This table collects 11 crystals of space group Pmmm that contain selenium together with their lattice parameter b, maximum zone-centre phonon frequency without LO shift and mean nearest-neighbour distance. The values come from calculations with PET-MAD-S 1.6, run in UPET 0.3.1.

| crystal | b (Å) | max. phonon at Γ, no LO shift (cm⁻¹) | mean nearest-neighbour distance (Å) |
|---|---|---|---|
| Mg3SnTe2Se2 | 5.960 | 270 | 2.8731 |
| Hg4SeS3 | 5.645 | 229 | 2.7649 |
| Pb4SeS3 | 6.035 | 216 | 2.9973 |
| Ge4SeS3 | 5.480 | 212 | 2.7194 |
| Ge4Se3S | 5.590 | 185 | 2.7755 |
| Pb4Se3S | 6.137 | 174 | 3.0471 |
| Ge3SnTe2Se2 | 5.956 | 158 | 2.9224 |
| CdHg2SnSe4 | 5.790 | 150 | 2.8685 |
| Hg3SnTe2Se2 | 6.067 | 138 | 2.9646 |
| Cd3SnTe2Se2 | 6.035 | 133 | 2.9540 |
| SnPb3Te2Se2 | 6.336 | 115 | 3.1580 |

Crystals with a larger lattice parameter b mostly have a larger mean nearest-neighbour distance as well. Mg3SnTe2Se2 and Ge3SnTe2Se2 go against this. With 5.960 Å, Mg3SnTe2Se2 has the larger lattice parameter b (for Ge3SnTe2Se2 it is 5.956 Å), but the mean nearest-neighbour distance of Mg3SnTe2Se2, 2.8731 Å, is smaller than that of Ge3SnTe2Se2, 2.9224 Å. Averaged over the 3 crystals that contain lead, the lattice parameter b is 6.169 Å. Over all the others, it is 5.815 Å. The lattice parameter b runs from 5.480 Å for Ge4SeS3 up to 6.336 Å for SnPb3Te2Se2.